# Maximum zone-centre phonon frequency without LO shift and minimum optical phonon frequency of crystals that contain silver

This table lists the maximum zone-centre phonon frequency without LO shift and minimum optical phonon frequency of 17 crystals that contain silver, calculated with PET-OMAD-S in UPET. Mean atomic masses are included for reference. They follow from the formula of each crystal.

\begin{tabular}{lrrrr}
\hline
crystal & structure & max. phonon at Γ, no LO shift (cm⁻¹) & mean atomic mass (u) & min. optical phonon at Γ (cm⁻¹) \\
\hline
AgPtBi2 & P-3m1 & 162.39 & 180 & 72.3 \\
Cd2AgAu & Heusler & 132.50 & 132 & 82.5 \\
In2Ag2Au & Aea2 & 181.43 & 128 & -31.9 \\
Ag5AuSn2 & Pmm2 & 154.07 & 122 & 33.6 \\
InAg & P6/mmm & 183.26 & 111 & 16.0 \\
BaAgAs & P6\_3/mmc & 167.09 & 107 & 62.4 \\
GaAg6Sb & Pmm2 & 163.72 & 105 & 56.9 \\
Zr2Ag & I4/mmm & 202.94 & 97 & 114.0 \\
TiInAg2 & Heusler & 180.22 & 95 & 111.3 \\
ScAg2 & I4/mmm & 222.79 & 87 & 129.3 \\
NaAgTe & P4/nmm & 145.08 & 86 & 27.6 \\
Ag2F & CdI2 type & 262.88 & 78 & 81.4 \\
Na2AgSn & F-43m & 197.00 & 68 & 82.4 \\
Al2AgPd & Heusler & 248.70 & 67 & 91.8 \\
Na2Ag3Cl5 & C2/m & 198.80 & 55 & 42.6 \\
Al6Cu2Ag & P2/m & 373.99 & 44 & 36.4 \\
LiAgB2C2 & Imm2 & 1071.28 & 27 & -115.7 \\
\hline
\end{tabular}

Crystals with a higher mean atomic mass tend to have a lower maximum zone-centre phonon frequency without LO shift, although the relation is not strict. One case that departs from this is In2Ag2Au, whose mean atomic mass of 128 u exceeds the 86 u of NaAgTe, while its maximum zone-centre phonon frequency without LO shift of 181.43 cm⁻¹ is higher than the 145.08 cm⁻¹ of NaAgTe. The maximum zone-centre phonon frequency without LO shift ranges from 132.50 cm⁻¹ for Cd2AgAu to 1071.28 cm⁻¹ for LiAgB2C2. In the phonon tables, a negative frequency denotes an imaginary frequency, which indicates that the structure is not stable in the form given.